## Substitution energy, distance to the site's neighbours and change in volume per atom for a set of lithium-doped crystals

Here we compare 14 lithium-doped crystals. For each one the table gives the substitution energy, distance to the site's neighbours and change in volume per atom. The values come from PET-OMAD-S calculations in UPET 0.3.1.

| crystal | crystal structure | defect | substitution energy (eV) | mean distance to neighbours (Å) | change in volume (%) |
|---|---|---|---|---|---|
| HgS | zinc blende | Li-doped, cell of 32 atoms | -1.263 | 2.4080 | -1.645 |
| Ti3Pd5 | P4/mmm | Li-doped, cell of 32 atoms | 0.619 | 2.6984 | -0.372 |
| CuInS2 | I-42d | Li-doped, cell of 32 atoms | -1.736 | 2.3748 | 0.721 |
| W | bcc | Li-doped, cell of 32 atoms | 1.692 | 2.7272 | -0.644 |
| In4CuAg | I422 | Li-doped, cell of 24 atoms | -0.408 | 2.7984 | -0.768 |
| MgZn5O6 | R3 | Li-doped, cell of 48 atoms | -0.154 | 1.9655 | -0.712 |
| Mg2ZnO3 | P-3m1 | Li-doped, +1.2% biaxial strain in the (0001) plane, cell of 24 atoms | 2.072 | 2.1406 | -0.565 |
| In2Ag9Sn | P2/m | Li-doped, cell of 24 atoms | -0.772 | 2.9239 | -0.469 |
| Ge3SnC4 | Pm | Li-doped, cell of 32 atoms | 1.233 | 2.1279 | 0.511 |
| SnPb3Te4 | R3m | Li-doped, cell of 32 atoms | -0.769 | 3.1833 | -0.668 |
| Mg2GaAgS4 | Pmn2_1 | Li-doped, cell of 32 atoms | -2.036 | 2.4483 | -0.559 |
| ScCu2 | I4/mmm | Li-doped, cell of 27 atoms | 0.523 | 2.7199 | 0.679 |
| Mg3Sc | Cu3Au type | Li-doped, cell of 32 atoms | 0.403 | 3.1577 | -0.225 |
| Na2CaOF2 | P4/mmm | Li-doped, cell of 24 atoms | -0.401 | 2.1344 | -2.047 |

Compare the substitution energy with the change in volume per atom. No clear trend links them in this set. The change in volume per atom of Li-doped CuInS2 is 0.721 %. This is the largest value here. The smallest value belongs to Li-doped Na2CaOF2, at -2.047 %.

The defects are neutral. Their energies are for atoms exchanged with the pure elements.